The band gap, density and mean nearest-neighbour distance listed here for 19 crystals that contain oxygen are calculated values. We obtained them with LDA in VASP 6.6.1. No calculation went into the mean atomic mass. It is derived from the formula of each crystal.

```
crystal              structure  band gap (eV)  density (g/cm³)  mean atomic mass (u)  mean nearest-neighbour distance (Å)
MgSc3O                   Pm-3m          0.000            3.430                 35.03                                 2.38
La3YO6                      Cm          3.783            6.710                 60.16                                 2.31
NaLaZr2O6               P4/mmm          3.097            5.430                 44.03                                 2.19
Ca2HfSnO6               P2_1/c          4.458            6.493                 47.34                                 2.10
Ca4HfSn3O12                P-1          3.437            6.096                 44.35                                 2.10
BaMnO3        cubic perovskite          0.000            6.946                 48.05                                 2.09
AgBiO2                  P2_1/m          1.027            8.656                 87.21                                 2.06
NaCoO2                    R-3m          0.800            5.304                 28.48                                 2.00
LaScTiAlO6                  R3          0.000            5.346                 35.47                                 1.97
VInPb2O6                  Amm2          2.075            8.239                 67.62                                 1.95
LuAlO3                     R-3          4.799            7.824                 49.99                                 1.94
Zr2TiGeO8                 Pmm2          2.032            5.827                 35.91                                 1.93
RbVMnO6                   Imma          0.000            4.259                 31.93                                 1.93
Al3InO6                     R3          3.837            5.234                 29.18                                 1.88
AlInCu2O4                 P2/m          1.258            6.050                 41.61                                 1.86
SnAs2O7                 P2_1/c          2.016            4.944                 38.05                                 1.76
Sc2SiGeO7                   Cm          4.522            3.926                 27.51                                 1.74
V2MnCrO8                  C2/m          0.000            4.216                 28.07                                 1.74
LaY2ScSi4O14                C2          4.679            4.184                 31.73                                 1.73
```

As a rule, the mean atomic mass is higher where the density is higher. This is a tendency, not a strict law. NaCoO2 and MgSc3O go against this tendency. NaCoO2 has the higher density of the two (5.304 g/cm³ against 3.430 g/cm³), yet its mean atomic mass (28.48 u) is lower than that of MgSc3O (35.03 u).

MgSc3O has the heavier atoms, yet it is less dense than NaCoO2. The reason is that its atoms take up more room: 16.96 Å³ per atom against 8.92 Å³. Of the crystals listed, AgBiO2 has the highest density (8.656 g/cm³) and MgSc3O the lowest (3.430 g/cm³). Averaging the density over the 4 crystals that contain scandium gives 4.221 g/cm³. The same average over the other crystals gives 6.149 g/cm³. With LDA, calculated band gaps tend to come out smaller than measured values.